The following table gives outward shift of the neighbours and maximum shift of a host atom for 11 cadmium vacancies in crystals that contain oxygen, as calculated by MACE at the MACE-MPA-0 level.

| crystal | crystal structure | defect | mean outward shift of neighbours (Å) | max. shift of a host atom (Å) |
|---|---|---|---|---|
| Ta2Cd2O7 | Fd-3m | Cd vacancy, cell of 43 atoms | 0.503 | 0.50 |
| MgZn3Cd2O6 | Cm | Cd vacancy (site 1 of 2), cell of 35 atoms | 0.079 | 0.27 |
| CdO | zinc blende | Cd vacancy, cell of 31 atoms | 0.266 | 0.27 |
| Al2Cd3SnO8 | Cm | Cd vacancy (site 2 of 3), cell of 27 atoms | 0.094 | 0.16 |
| MgCdSn2O6 | R3 | Cd vacancy, cell of 39 atoms | 0.056 | 0.15 |
| ZnCdSiO4 | I2_12_12_1 | Cd vacancy, cell of 27 atoms | 0.032 | 0.14 |
| CdTiO3 | Imma | Cd vacancy, cell of 39 atoms | 0.136 | 0.14 |
| Mn3Cd2O8 | P6_3mc | Cd vacancy (6-fold site), cell of 25 atoms | 0.084 | 0.13 |
| Zn2CdO3 | P3m1 | Cd vacancy, cell of 23 atoms | 0.024 | 0.12 |
| Cd2SnO4 | Imma | Cd vacancy (6-fold site), cell of 27 atoms | 0.082 | 0.09 |
| AlInCdO4 | Cm | Cd vacancy, −1.6% biaxial strain in the (11-20) plane, cell of 27 atoms | 0.001 | 0.07 |

- In most cases, the larger the maximum shift of a host atom, the larger the outward shift of the neighbours.
- The tendency does not hold for the Cd vacancy in MgZn3Cd2O6 compared with the Cd vacancy in CdTiO3. Although the Cd vacancy in MgZn3Cd2O6 has the larger maximum shift of a host atom (0.27 Å, against 0.14 Å for the Cd vacancy in CdTiO3), its outward shift of the neighbours of 0.079 Å is smaller than the 0.136 Å of the Cd vacancy in CdTiO3.
- Outward shift of the neighbours: maximum 0.503 Å for the Cd vacancy in Ta2Cd2O7, minimum 0.001 Å for the Cd vacancy in AlInCdO4.